Listed are 15 point defects in crystals that contain calcium. For each, maximum gap near the Fermi level, distance to the site's neighbours, maximum atomic spin moment and change in volume per atom were calculated with PBEsol, using the unnamed code.

| crystal | crystal structure | defect | max. gap near the Fermi level (eV) | mean distance to neighbours (Å) | max. spin moment of an atom (μB) | change in volume (%) |
|---|---|---|---|---|---|---|
| CaV2O5 | Pmmn | In-doped, cell of 32 atoms | 1.209 | 1.9606 | 0.71 | 2.0 |
| CaZnO2 | P3m1 | Ag-doped, cell of 48 atoms | 1.213 | 2.2183 | 0.30 | -0.5 |
| CaO2 | C2/c | 12.5% Y | 1.490 | 2.3446 | 0.21 | 0.2 |
| Ca3LiMgB3N6 | R-3m | C-doped, cell of 28 atoms | 1.510 | 1.4248 | 0.17 | 1.2 |
| CaMo2PbO8 | I-4 | 12.5% Cl | 2.140 | 2.4217 | 0.37 | 10.0 |
| CaV2O6 | C2/m | Sn-doped, cell of 27 atoms | 2.517 | 2.0092 | 0.66 | 0.5 |
| CaGa2O4 | spinel | Na-doped, cell of 28 atoms | 2.716 | 2.1651 | 0.18 | -0.5 |
| CaGe2O5 | P-1 | In-doped, cell of 32 atoms | 2.722 | 2.1235 | 0.20 | 5.0 |
| Ca2SiO4 | I4/mmm | Sb-doped, cell of 35 atoms | 2.743 | 2.0355 | 0.20 | 7.2 |
| Ba2CaWO6 | I4/m | K-doped, cell of 30 atoms | 2.962 | 3.0024 | 0.08 | 0.3 |
| CaSnO3 | R-3 | 12.5% Ga | 3.068 | 2.0324 | 0.11 | -1.1 |
| CaTiGeO5 | C2/c | In-doped, cell of 32 atoms | 3.089 | 2.1291 | 0.17 | 2.4 |
| CaMoO4 | I4_1/a | Ta-doped, cell of 48 atoms | 3.178 | 1.8674 | 0.12 | -0.1 |
| CaWO4 | I4_1/a | 12.5% Bi | 3.650 | 2.4440 | 0.14 | 0.6 |
| CaF2 | fluorite | 25% K | 7.011 | 2.5444 | 0.13 | 7.8 |

A larger maximum gap near the Fermi level mostly goes with a smaller maximum atomic spin moment. One exception: maximum gap near the Fermi level is 3.650 eV for CaWO4 with 12.5% Bi and 2.962 eV for K-doped Ba2CaWO6, while maximum atomic spin moment is 0.14 μB for CaWO4 with 12.5% Bi and 0.08 μB for K-doped Ba2CaWO6, so the maximum atomic spin moment of CaWO4 with 12.5% Bi is larger despite its larger maximum gap near the Fermi level. For In-doped CaV2O5 and Ag-doped CaZnO2, maximum gap near the Fermi level is nearly the same, 1.209 eV and 1.213 eV. Maximum atomic spin moment, at 0.71 μB and 0.30 μB, is clearly different. Maximum atomic spin moment: maximum 0.71 μB for In-doped CaV2O5, minimum 0.08 μB for K-doped Ba2CaWO6.